Crystals that contain tungsten and their density, formation energy and mean nearest-neighbour distance

This table covers 15 crystals that contain tungsten. It gives their density, formation energy and mean nearest-neighbour distance, calculated with PBEsol. The program was Quantum ESPRESSO. The mean atomic mass is taken directly from the formula.

| crystal | mean atomic mass (u) | density (g/cm³) | formation energy (eV/atom) | mean nearest-neighbour distance (Å) |
|---|---|---|---|---|
| NbW (Cmmm) | 138 | 14.018 | -0.059 | 2.7688 |
| W4Mo3 (Fmm2) | 146 | 15.638 | 0.000 | 2.7171 |
| TiAl3WSn (Fdd2) | 72 | 6.208 | 0.038 | 2.6715 |
| TaW14Mo (I-42m) | 178 | 18.489 | 0.073 | 2.5805 |
| W2MoSi6 (C222) | 70 | 8.784 | -0.449 | 2.5550 |
| WAs (wurtzite) | 129 | 12.738 | 0.428 | 2.5347 |
| HfW3C2 (P6_3/mmc) | 126 | 15.857 | 0.104 | 2.2730 |
| Hf3WMo2C3N3 (P31m) | 82 | 12.489 | -0.732 | 2.1962 |
| W2MoN3 (Imm2) | 84 | 13.968 | -0.391 | 2.1550 |
| Cd2WC2 (Imm2) | 87 | 7.898 | 1.048 | 2.1488 |
| TiTa2W2C5 (I4/mmm) | 84 | 13.324 | -0.431 | 2.1421 |
| Nb2RuWN3 (Imm2) | 73 | 10.931 | -0.585 | 2.1166 |
| Na2TiWO6 (P4/mmm) | 37 | 5.376 | -2.416 | 2.0300 |
| TaWO4 (Cmmm) | 71 | 10.470 | -2.273 | 1.9939 |
| WSi3O8 (Cmmm) | 33 | 6.271 | -2.390 | 1.8106 |

NbW has the largest mean nearest-neighbour distance in the table, 2.7688 Å. WSi3O8 has the smallest mean nearest-neighbour distance, 1.8106 Å. The mean nearest-neighbour distance and the mean atomic mass tend to rise together. A larger mean nearest-neighbour distance usually comes with a higher mean atomic mass. Not every pair fits. For W2MoSi6 the mean nearest-neighbour distance is 2.5550 Å and the mean atomic mass is 70 u. For TiTa2W2C5 they are 2.1421 Å and 84 u. The mean atomic mass of W2MoSi6 is lower, although its mean nearest-neighbour distance is larger. The mean nearest-neighbour distance is almost equal for W2MoSi6 (2.5550 Å) and WAs (2.5347 Å). The mean atomic mass is not: 70 u against 129 u.